# Minimum direct gaps across crystals that contain silicon

ABINIT calculations with PBE+D3(BJ) give the minimum direct gaps of the 7 crystals that contain silicon listed here. Before these calculations, each structure was relaxed with PBE. The column of mean atomic mass follows directly from each formula.

```json
[
  {"crystal": "Si5PbC6 (P3m1)", "minimum direct gap (eV)": 0.86, "mean atomic mass (u)": 35},
  {"crystal": "Si5GeC6 (P31m)", "minimum direct gap (eV)": 2.39, "mean atomic mass (u)": 24},
  {"crystal": "Si5SnC6 (P3m1)", "minimum direct gap (eV)": 2.53, "mean atomic mass (u)": 28},
  {"crystal": "Si3N4 (I-43d)", "minimum direct gap (eV)": 4.24, "mean atomic mass (u)": 20},
  {"crystal": "Si3N4 (P6_3/m)", "minimum direct gap (eV)": 4.47, "mean atomic mass (u)": 20},
  {"crystal": "MgSiO3 (C2/c)", "minimum direct gap (eV)": 4.68, "mean atomic mass (u)": 20},
  {"crystal": "Si2N2O (Cmc2_1)", "minimum direct gap (eV)": 4.93, "mean atomic mass (u)": 20}
]
```

Extremes of minimum direct gap: Si2N2O at 4.93 eV and Si5PbC6 at 0.86 eV. A higher mean atomic mass tends to go with a smaller minimum direct gap. Compared with Si5GeC6, Si5SnC6 has a higher mean atomic mass, 28 u against 24 u, but a larger minimum direct gap, 2.53 eV against 2.39 eV. The mean minimum direct gap is 1.93 eV for the 3 crystals that contain carbon and 4.58 eV for all others.